Calculations with r2SCAN in VASP gave the maximum atomic spin moment and volume per atom of 10 crystals that contain iron. The table shows the results.

| crystal | max. spin moment of an atom (μB) | volume per atom (Å³) |
|---|---|---|
| AlFe3 (Cu3Au type) | 2.5 | 12.060 |
| Fe4Co2SiGe (P-4m2) | 2.8 | 11.144 |
| Ti2FeNiO6 (R3) | 3.7 | 10.182 |
| GaFe2Pt (F-43m) | 3.0 | 13.239 |
| SrSc2FeO6 (R-3) | 1.9 | 12.525 |
| Fe2PO5 (I4_1/amd) | 3.9 | 11.131 |
| LuFe2BiO6 (P4/mmm) | 3.5 | 11.144 |
| Ti2FeRuO6 (Cm) | 3.7 | 14.122 |
| ZnAlFe2Co4 (P4/nmm) | 2.9 | 11.347 |
| MnFe2CoPt2 (P4/mmm) | 4.1 | 13.470 |

The maximum atomic spin moment ranges from 1.9 μB for SrSc2FeO6 to 4.1 μB for MnFe2CoPt2. The maximum atomic spin moment and the volume per atom appear unrelated in this table.